### Mean nearest-neighbour distance and surface energy of films with (110) faces

Below are 7 films with (110) faces. For each, the table gives mean nearest-neighbour distance and surface energy, calculated with MACE-MPA-0 in MACE.

| crystal | crystal structure | film | mean nearest-neighbour distance (Å) | surface energy (J/m²) |
|---|---|---|---|---|
| TaW(110) | CsCl type | 6.9 Å | 2.77 | 2.99 |
| FeNi(110) | P4mm | 5.3 Å | 2.47 | 2.38 |
| Pt(110) | fcc | 5.6 Å | 2.71 | 1.98 |
| GaN(110) | zinc blende | 9.6 Å | 1.92 | 1.54 |
| ZrTiCu2(110) | P4/mmm | 8.9 Å | 2.60 | 1.49 |
| MgRh(110) | CsCl type | 10.9 Å | 2.69 | 1.48 |
| TiMnGa2(110) | Pmmm | 8.8 Å | 2.65 | 1.28 |

In this table, surface energy and mean nearest-neighbour distance show no clear relation. Of all the crystals here, TaW(110) has the highest surface energy. Its value is 2.99 J/m². The lowest surface energy is that of TiMnGa2(110), 1.28 J/m².